Table of band gap on the k-point mesh and maximum atomic spin moment for crystals that contain thallium

Below are band gap on the k-point mesh and maximum atomic spin moment for 6 crystals that contain thallium. They come from calculations with PBE+U, carried out in VASP. Zero stands for any gap under 0.1 eV.

```
crystal    structure  gap on the k-point mesh (eV)  max. spin moment of an atom (μB)
Eu2TlNi2      P4/mbm                          0.00                               6.7
La4TlNiO8       Cmmm                          0.00                               1.6
TaCr3TlO9      P-6c2                          1.27                               2.1
ScV2Tl3O8      P-3m1                          2.22                               0.0
VTl2AgF6        R-3m                          2.32                               1.9
KVTl2F6          P-1                          2.48                               1.9
```

There is no clear link between band gap on the k-point mesh and maximum atomic spin moment in this set. Taking the 3 crystals that contain vanadium separately, their mean band gap on the k-point mesh comes to 2.34 eV, while the others average 0.42 eV.